Films that contain silicon: electron affinity and surface energy

Calculations with PBE in ABINIT 10.8.3 supply the electron affinity and surface energy of 9 films that contain silicon, which the following table sets side by side.

| crystal | crystal structure | film | electron affinity (eV) | surface energy (J/m²) |
|---|---|---|---|---|
| Si3N4(0001) | P6_3/m | 7.3 Å | 3.999 | 2.70 |
| Si2GeN4(010) | P2_1/m | 4.5 Å | 5.301 | 2.52 |
| SiO2(110) | I-42d | 12.5 Å | 4.477 | 1.91 |
| SiSnC2(11-20) | R3m | 6.7 Å | 4.526 | 1.79 |
| ZrSiO4(110) | F-43m | 8.8 Å | 4.968 | 1.41 |
| ZrSiC2(10-10) | P6_3mc | 5.9 Å | 3.626 | 1.35 |
| TiSiO4(100) | Pmn2_1 | 8.5 Å | 4.057 | 1.27 |
| SiGeO4(100) | Cmmm | 9.2 Å | 5.428 | 1.10 |
| SiSe2(110) | I-42d | 6.3 Å | 4.292 | 0.45 |

The electron affinity and the surface energy show no clear relation in this table. Si3N4(0001) and TiSiO4(100) have nearly the same electron affinity, 3.999 eV and 4.057 eV, but clearly different surface energies, 2.70 J/m² and 1.27 J/m².